**Calculated band gaps of crystals of space group P1**

We calculated the band gaps of 8 crystals of space group P1 with SCAN, using GPAW, and collect the results in the table below. The geometries underlying these results were relaxed with r2SCAN in a preceding step. The mean atomic mass is determined by the composition and is therefore not an outcome of the calculations.

```
crystal        mean atomic mass (u)  band gap (eV)
Si3GeN4O2                     24.49           4.85
SiGeO4                        27.45           5.07
TaNbP2                        83.95           0.00
Al5In3As4P4                   56.43           1.72
Si3Ge2Sn3                     73.21           0.00
Ge2SnS2O4                     43.57           2.17
ZrGe2S2O4                     40.51           2.75
ScAl6Ga4InN12                 32.03           3.22
```

For the 4 crystals that contain oxygen, we obtain a mean band gap of 3.71 eV, while the rest average 1.24 eV. In general, the band gap decreases as the mean atomic mass increases, so that a higher mean atomic mass mostly goes with a smaller band gap. For SiGeO4 and Si3GeN4O2 the trend is reversed: SiGeO4 has the higher mean atomic mass of the two (27.45 u against 24.49 u), while its band gap is larger (5.07 eV against 4.85 eV).